**Density and lattice parameter a, computed for crystals with the diamond structure**

Listed are 8 crystals with the diamond structure. For each, density and lattice parameter a were calculated with PBEsol, using VASP.

<table>
<tr><th>crystal</th><th>density (g/cm³)</th><th>a (Å)</th></tr>
<tr><td>Pb</td><td>8.3</td><td>6.91</td></tr>
<tr><td>Nb</td><td>6.3</td><td>5.81</td></tr>
<tr><td>Lu</td><td>6.3</td><td>7.19</td></tr>
<tr><td>Cu</td><td>5.9</td><td>5.24</td></tr>
<tr><td>Ga</td><td>4.9</td><td>5.76</td></tr>
<tr><td>F</td><td>2.3</td><td>4.76</td></tr>
<tr><td>Si</td><td>2.3</td><td>5.44</td></tr>
<tr><td>S</td><td>2.3</td><td>5.68</td></tr>
</table>

Density and lattice parameter a tend to rise together across the table. Cu and S do not follow this tendency. The density of Cu is higher (5.9 g/cm³ vs. 2.3 g/cm³), yet its lattice parameter a is smaller than that of S (5.24 Å vs. 5.68 Å).